# A table of minimum optical phonon frequency, mean nearest-neighbour distance and Young's modulus for crystals of space group Pmn2_1

What the table holds is the minimum optical phonon frequency, mean nearest-neighbour distance and Young's modulus of 13 crystals of space group Pmn2_1, and every value comes from a MACE-MPA-0+D3(BJ) calculation run in MACE.

| crystal | min. optical phonon at Γ (cm⁻¹) | mean nearest-neighbour distance (Å) | Young's modulus (GPa) |
|---|---|---|---|
| ZrGeO4 | 97 | 1.96 | 236 |
| ScTiO3 | 96 | 2.07 | 249 |
| HfGeO4 | 90 | 1.95 | 264 |
| InBN2 | 89 | 1.72 | 252 |
| LiGaS2 | 76 | 2.25 | 55 |
| VAsO5 | 61 | 1.73 | 72 |
| GaAlSb2 | 52 | 2.65 | 68 |
| ScInO3 | 42 | 2.15 | 143 |
| In2SeS | 37 | 2.60 | 47 |
| Sb2SeSI2 | 24 | 2.76 | 28 |
| GaInSe2 | 20 | 2.52 | 47 |
| WMoTeS3 | 18 | 2.46 | 80 |
| In2TeSe | 16 | 2.71 | 32 |

Of all the crystals here, HfGeO4 gives the highest Young's modulus, 264 GPa, and Sb2SeSI2 the lowest Young's modulus, 28 GPa. On the whole, Young's modulus and mean nearest-neighbour distance pull in opposite directions, in the sense that crystals whose Young's modulus is higher mostly have a smaller mean nearest-neighbour distance. One exception is ScTiO3 against VAsO5: ScTiO3 has the higher Young's modulus (249 GPa against 72 GPa), yet its mean nearest-neighbour distance is larger, 2.07 Å against 1.73 Å. Next, GaAlSb2 and GaInSe2 give us one more exception. Even though GaAlSb2 has the higher Young's modulus (68 GPa, compared with 47 GPa for GaInSe2), the mean nearest-neighbour distance of GaAlSb2 is larger, at 2.65 Å against 2.52 Å. Split the table into the 4 crystals that contain selenium and the others, and the mean Young's modulus is 38 GPa for the first group and 158 GPa for the second.